Density and minimum optical phonon frequency of crystals that contain tungsten

What follows is a table of density and minimum optical phonon frequency for 11 crystals that contain tungsten, computed with SevenNet-l3i5 in SevenNet.

| crystal | structure | density (g/cm³) | min. optical phonon at Γ (cm⁻¹) |
|---|---|---|---|
| Fe2WB3 | C2/m | 10.161 | 126.6 |
| Fe2WB3 | Amm2 | 10.165 | 108.7 |
| RuW7 | Im-3m | 17.926 | 102.4 |
| Al6WMo | P4/mmm | 6.052 | 100.0 |
| TiTaW | Imma | 13.357 | 90.3 |
| CdCuW2O8 | P2 | 7.492 | 65.4 |
| ReW | Cmmm | 19.635 | 58.0 |
| ZrWN2 | P-6 | 10.532 | 49.3 |
| HfWO5 | Pmn2_1 | 7.143 | -32.4 |
| ReW3O12 | Pmm2 | 6.785 | -66.3 |
| WMoN2 | P-6 | 11.669 | -123.2 |

For these crystals, knowing the density tells you little about the minimum optical phonon frequency. Splitting the table, the 3 crystals that contain oxygen average 7.140 g/cm³ in density, and the others 12.437 g/cm³. A negative entry in the phonon table is how an imaginary frequency is usually listed, and an imaginary mode means the structure is not stable in this form.